## Volume per atom and density of elemental crystals

For 15 elemental crystals I ran PBEsol calculations in the unnamed plane-wave code to get the volume per atom and density. The values are in the table.

<table>
<tr><th>crystal</th><th>structure</th><th>volume per atom (Å³)</th><th>density (g/cm³)</th></tr>
<tr><td>Ta</td><td>Fmmm</td><td>18.46</td><td>16.3</td></tr>
<tr><td>Rh</td><td>hcp</td><td>13.56</td><td>12.6</td></tr>
<tr><td>Pb</td><td>C2/m</td><td>30.05</td><td>11.4</td></tr>
<tr><td>Lu</td><td>Pm-3m</td><td>30.58</td><td>9.5</td></tr>
<tr><td>Zn</td><td>C2/m</td><td>14.14</td><td>7.7</td></tr>
<tr><td>Sn</td><td>bcc</td><td>25.98</td><td>7.6</td></tr>
<tr><td>Sn</td><td>Immm</td><td>26.51</td><td>7.4</td></tr>
<tr><td>V</td><td>I4/mmm</td><td>13.08</td><td>6.5</td></tr>
<tr><td>Ge</td><td>Cm</td><td>22.82</td><td>5.3</td></tr>
<tr><td>Ti</td><td>fcc</td><td>16.67</td><td>4.8</td></tr>
<tr><td>Br</td><td>R-3</td><td>32.12</td><td>4.1</td></tr>
<tr><td>Br</td><td>diamond</td><td>40.23</td><td>3.3</td></tr>
<tr><td>Be</td><td>fcc</td><td>7.79</td><td>1.9</td></tr>
<tr><td>Mg</td><td>bcc</td><td>22.52</td><td>1.8</td></tr>
<tr><td>K</td><td>diamond</td><td>96.36</td><td>0.7</td></tr>
</table>

I find no clear relation between the volume per atom and the density in this table. The density follows from two numbers, the mean atomic mass in u and the volume per atom in Å³. Dividing the first by the second and multiplying by 1.6605 gives g/cm³.